Calculated values (PBEsol, GPAW) of the minimum direct gaps are listed for 18 crystals of 5 elements. Before these calculations, the structures had been relaxed with r2SCAN. The mean atomic mass follows directly from the formula and was not calculated.

| crystal | mean atomic mass (u) | minimum direct gap (eV) |
|---|---|---|
| KCaCO3F (P-6m2) | 23 | 4.4 |
| Mg3Ti2ZnSi2O12 (P1) | 24 | 3.5 |
| ScTaSiGeO8 (I-4m2) | 38 | 3.9 |
| LaTiAlSnO6 (F-43m) | 43 | 2.1 |
| BaLaTiAlO6 (F-43m) | 45 | 2.8 |
| SnH5CI3N2 (Amm2) | 45 | 0.7 |
| SnP2H5CI3 (Amm2) | 48 | 1.3 |
| NaLaHfTiO6 (F-43m) | 48 | 2.4 |
| BaSrHfTiO6 (Cm) | 55 | 2.4 |
| PbP2H5CI3 (Amm2) | 56 | 1.2 |
| K2SnBiAsS6 (P3) | 61 | 1.4 |
| NaLaHfPbO6 (F-43m) | 64 | 2.8 |
| Ba2SrHf4PbO12 (I4/mmm) | 74 | 3.7 |
| Mg2Cd2Te2SeS (Pmm2) | 80 | 1.0 |
| MgAu2SiSe3S (Cm) | 89 | 0.5 |
| Zn2Cd2Te2SeS (Pmm2) | 90 | 0.4 |
| Tl2SnBiAsS6 (P3) | 91 | 1.1 |
| ZnCd3PbTe4Se (C222) | 120 | 0.7 |

Range of the minimum direct gap: from 0.4 eV for Zn2Cd2Te2SeS to 4.4 eV for KCaCO3F. Mean atomic mass and minimum direct gap mostly run opposite: a higher mean atomic mass usually means a smaller minimum direct gap. This does not hold for Ba2SrHf4PbO12 and SnH5CI3N2. The mean atomic mass of Ba2SrHf4PbO12, 74 u, exceeds the 45 u of SnH5CI3N2, but the minimum direct gap of Ba2SrHf4PbO12 is larger: 3.7 eV against 0.7 eV. Mean minimum direct gap: 3.1 eV for the 9 crystals that contain oxygen, 0.9 eV for the rest. The calculations say nothing about whether every one of these crystals can be made. Some have only been described on paper.